The table lists band gap on the k-point mesh and maximum atomic spin moment for 15 crystals of space group P2_1 that contain fluorine, calculated with r2SCAN in VASP. Before the calculations, each structure was relaxed using PBE+U. A gap below 0.1 eV counts as zero.

| crystal | gap on the k-point mesh (eV) | max. spin moment of an atom (μB) |
|---|---|---|
| Ca2MnGaF9 | 3.36 | 4.62 |
| LaMnF7 | 2.91 | 2.80 |
| HfCrF7 | 2.42 | 2.87 |
| HfVF7 | 1.74 | 1.87 |
| LiMnOF3 | 1.36 | 2.90 |
| Sr2FeCuF9 | 1.29 | 4.26 |
| NaMnOF3 | 1.09 | 2.93 |
| Ba2MnCuF9 | 0.92 | 3.74 |
| MnCuOF3 | 0.90 | 3.80 |
| LiVOF3 | 0.42 | 1.09 |
| V2CrO3F3 | 0.21 | 2.96 |
| CrAgOF3 | 0.13 | 2.58 |
| Sr2Fe2F9 | 0.00 | 4.16 |
| TlFeOF3 | 0.00 | 4.08 |
| TlNiOF3 | 0.00 | 1.70 |

The maximum atomic spin moment ranges from 1.09 μB for LiVOF3 to 4.62 μB for Ca2MnGaF9. In this set, maximum atomic spin moment shows no clear dependence on band gap on the k-point mesh. 3 entries contain vanadium. Their maximum atomic spin moment averages 1.97 μB, compared with 3.37 μB for the others.